Calculations with LDA, performed in Quantum ESPRESSO, provide the band gaps of 10 crystals that contain sulfur, which are shown in the table. Structural relaxation was done separately, with PBE+D3(BJ), before the properties were calculated. The mean atomic mass needs no calculation, since it is determined by the formula of each crystal. Whether all of these crystals can be prepared is not something calculations of this kind can show. Some of them have so far been described only in theory.

| crystal | band gap (eV) | mean atomic mass (u) |
|---|---|---|
| SnS2 (CdI2 type) | 1.027 | 60.9 |
| Mo2TeS3 (Cm) | 0.543 | 69.3 |
| W2Mo2Se5S3 (P3m1) | 0.507 | 87.6 |
| Sb2Te2S (R3m) | 0.428 | 106.2 |
| Pt2Sn2SeS7 (P3m1) | 0.337 | 77.6 |
| TaMoSeS3 (P3m1) | 0.000 | 75.3 |
| TiPtMo2S8 (P3m1) | 0.000 | 57.6 |
| Al2CuS4 (R3m) | 0.000 | 35.1 |
| VSn2Te3SeS2 (P3m1) | 0.000 | 90.5 |
| ZrSeS (R3m) | 0.000 | 67.4 |

The band gap does not follow the mean atomic mass in any evident way here.